# Films that contain tungsten: work function and surface energy

Using VASP 6.6.1 and PBEsol, the work function and surface energy were calculated for 12 films that contain tungsten, as listed in the table below.

```
crystal        crystal structure    film  work function (eV)  surface energy (J/m²)
WMoSi4(010)               P2_1/m   4.5 Å                 4.5                    2.5
WSiO4(100)                  Cmmm   9.5 Å                 5.4                    1.8
WMo(110)               CsCl type  11.1 Å                 4.7                    3.4
WMo2(001)                   Fmmm   6.6 Å                 4.8                    3.2
HfTiW2O8(010)               Cmmm   6.9 Å                 5.1                    1.0
TiWTe8(110)                 P422   9.1 Å                 4.0                    0.2
AgW3(010)                   Immm   4.4 Å                 4.5                    2.4
CoWP(010)                   Pnma   7.4 Å                 4.9                    2.9
WN(10-10)              NiAs type   7.3 Å                 4.9                    1.4
WC(001)                     Cmcm   5.9 Å                 4.4                    3.6
VW2Si6(010)                 Immm   7.8 Å                 4.4                    2.7
TiWO4(010)                  Cmmm  13.7 Å                 4.8                    0.9
```

Sorting the crystals by surface energy does not bring any clear order into the work function.